### Band gap and ionisation energy of films with (10-10) faces

Each row holds one of 11 films with (10-10) faces, with its band gap and ionisation energy as calculated by PBEsol in VASP.

```
crystal            crystal structure                    film  band gap (eV)  ionisation energy (eV)
AlF3(10-10)                     R-3c                   4.3 Å           6.40                   9.957
MgSe(10-10)                 wurtzite                   7.3 Å           2.72                   6.326
Ga5InN6(10-10)                  P31m                  14.6 Å           1.46                   6.025
AlGa5N6(10-10)                  P31m                   9.5 Å           2.05                   5.982
LiAgCl2(10-10)                  R-3m                   6.5 Å           1.28                   5.910
MgTe(10-10)                 wurtzite                   7.9 Å           2.48                   5.902
GaAs(10-10)                 wurtzite                   3.5 Å           1.69                   5.294
HgSe(10-10)                 wurtzite                  11.3 Å           0.27                   5.265
Al3GaIn2N6(10-10)                  –  9 Å, In at the surface           1.18                   5.197
AlGa3In2N6(10-10)               P31m                   4.9 Å           0.72                   5.182
Sc2Al3InN6(10-10)               P31m                   4.9 Å           1.62                   4.380
```

The data show a tendency for the ionisation energy to follow the band gap, so crystals with a larger band gap mostly show a higher ionisation energy. MgTe(10-10) and Ga5InN6(10-10) run against this tendency: MgTe(10-10) has the larger band gap (2.48 eV against 1.46 eV), yet its ionisation energy is lower (5.902 eV against 6.025 eV).